Computed band gap and electron affinity of films with (001) faces that contain oxygen

For 10 films with (001) faces that contain oxygen, the table gives the band gap and electron affinity that the unnamed code yields at the PBEsol level.

\begin{tabular}{lrrrr}
\hline
crystal & crystal structure & film & band gap (eV) & electron affinity (eV) \\
\hline
CuWO4(001) & P2/c & 5.0 Å & 0.23 & 6.9 \\
Ba2CuP2O8(001) & – & 13 Å, O at the surface & 0.47 & 4.5 \\
TiO2(001) & I4\_1/amd & 12.0 Å & 1.40 & 4.8 \\
Th2CeO6(001) & Immm & 11.7 Å & 1.79 & 2.7 \\
ZnMoO4(001) & P2/c & 7.3 Å & 2.33 & 5.3 \\
GdScO3(001) & Pnma & 5.4 Å & 2.83 & 2.9 \\
Na2Be2O3(001) & P2\_1/c & 12.3 Å & 3.11 & 1.6 \\
SiO2(001) & P4\_12\_12 & 5.3 Å & 3.38 & 4.3 \\
ZrO2(001) & Pnma & 4.8 Å & 3.39 & 2.6 \\
LiAlO2(001) & P4\_12\_12 & 11.0 Å & 3.87 & 2.5 \\
\hline
\end{tabular}

The band gap reaches its maximum for LiAlO2(001) (3.87 eV) and its minimum for CuWO4(001) (0.23 eV). Crystals with a larger band gap mostly have a smaller electron affinity. One exception involves ZnMoO4(001) and Ba2CuP2O8(001). The band gap of ZnMoO4(001) is larger (2.33 eV against 0.47 eV), but its electron affinity is larger (5.3 eV against 4.5 eV).